### Bulk modulus, longitudinal speed of sound and formation energy calculated for crystals of two elements

The table gives the bulk modulus, longitudinal speed of sound and formation energy calculated for 9 crystals of two elements. The calculations were performed with UPET at the PET-OMat-S level.

| crystal | bulk modulus (GPa) | longitudinal speed of sound (km/s) | formation energy (eV/atom) |
|---|---|---|---|
| NbP (I4_1md) | 180 | 7.1 | -0.984 |
| Na3Bi (P6_3/mmc) | 17 | 2.9 | -0.370 |
| GdTl3 (Cu3Au type) | 45 | 2.5 | -0.294 |
| InAs (zinc blende) | 49 | 4.0 | -0.235 |
| Ni4W (I4/m) | 222 | 5.4 | -0.114 |
| Ta2Nb (P-3m1) | 179 | 4.0 | -0.004 |
| PtRu4 (I4/mmm) | 268 | 5.7 | 0.048 |
| Co7W (Fm-3m) | 187 | 5.5 | 0.066 |
| NiAu4 (Im-3m) | 111 | 3.2 | 0.254 |

Among the crystals considered, PtRu4 has the highest bulk modulus, at 268 GPa, while the lowest bulk modulus, 17 GPa, is obtained for Na3Bi. Crystals with a higher longitudinal speed of sound tend to have a higher bulk modulus as well. This tendency does not hold for NbP and Ni4W. Although NbP has the higher longitudinal speed of sound of the two (7.1 km/s against 5.4 km/s), its bulk modulus, 180 GPa, is lower than that of Ni4W, 222 GPa.